The table below lists 12 point defects in crystals that contain nickel with their change in volume per atom and density of states near the Fermi level, all calculated with PBEsol in VASP.

| crystal | crystal structure | defect | change in volume (%) | DOS within 0.4 eV of the Fermi level (states/eV per atom) |
|---|---|---|---|---|
| Ni2Pd | Immm | 10% Pt | 2.841 | 1.5 |
| Ni2Pt | P-3m1 | 5.56% Ag, −3% biaxial strain in the (0001) plane | 1.359 | 1.4 |
| MnFeNi5Pt | P4/mmm | 20% Li | 0.854 | 0.8 |
| AlNi | P3m1 | 16.7% Fe | 0.444 | 0.6 |
| NiS | R3m | 16.7% Cl | 4.023 | 0.6 |
| NiSi | P2_13 | 25% Bi | 20.505 | 0.5 |
| Zn4Ni3Cu | I4/mmm | 8.33% Ag, +1.6% biaxial strain in the (001) plane | 1.733 | 0.4 |
| Ni3Pd3Si2Ge | P-6 | 16.7% In | 3.139 | 0.3 |
| Al4Ni3Cu | P4/mmm | Li-doped, cell of 32 atoms | 0.930 | 0.3 |
| NiPt3Si4 | Pm | 6.25% As | 1.007 | 0.3 |
| Al4NiCu3 | P4/mmm | 25% In | 6.928 | 0.2 |
| Al6CoNi | P-6m2 | 16.7% Zn | -1.042 | 0.2 |

The change in volume per atom and the density of states near the Fermi level appear unrelated in this table, at least in any clear way. For the change in volume per atom, the range runs from -1.042 % for Al6CoNi with 16.7% Zn up to 20.505 % for NiSi with 25% Bi.